Computed densities of states near the Fermi level for crystals that contain iridium

Using the unnamed code at the HSE06 level, the densities of states near the Fermi level were worked out for 13 crystals that contain iridium, as the table shows. The calculations started from structures that had already been relaxed with r2SCAN. Unlike the other columns, the mean atomic mass required no calculation beyond the formula.

```
crystal            mean atomic mass (u)  DOS within 0.2 eV of the Fermi level (states/eV per atom)
ZrTiIrMo (F-43m)                    107                                                      0.605
NiIrSn4 (P4/mmm)                    121                                                      0.250
VIr3 (Cu3Au type)                   157                                                      0.324
TiIr2Mo5 (P-4m2)                    114                                                      0.632
CuPt4Ir (I422)                      173                                                      0.732
AlIrWMo (Pmmm)                      125                                                      0.313
Al4CuIr (I422)                       61                                                      0.334
BaIrGe (P4/nmm)                     134                                                      0.556
NbIr3 (P6_3/mmc)                    167                                                      0.275
TaCuIr2 (P4/mmm)                    157                                                      0.137
Ir2W (Cmcm)                         189                                                      0.419
Ti3In3Ir2 (P-62m)                   109                                                      0.179
AlGaIr2 (P4/mmm)                    120                                                      0.192
```

No crystal in the table exceeded the density of states near the Fermi level of CuPt4Ir, which came to 0.732 states/eV per atom, and none fell below the 0.137 states/eV per atom of TaCuIr2. Knowing the mean atomic mass of a crystal here said little about its density of states near the Fermi level. ZrTiIrMo and Ti3In3Ir2 had nearly the same mean atomic mass, 107 u and 109 u, but clearly different densities of states near the Fermi level: 0.605 states/eV per atom and 0.179 states/eV per atom.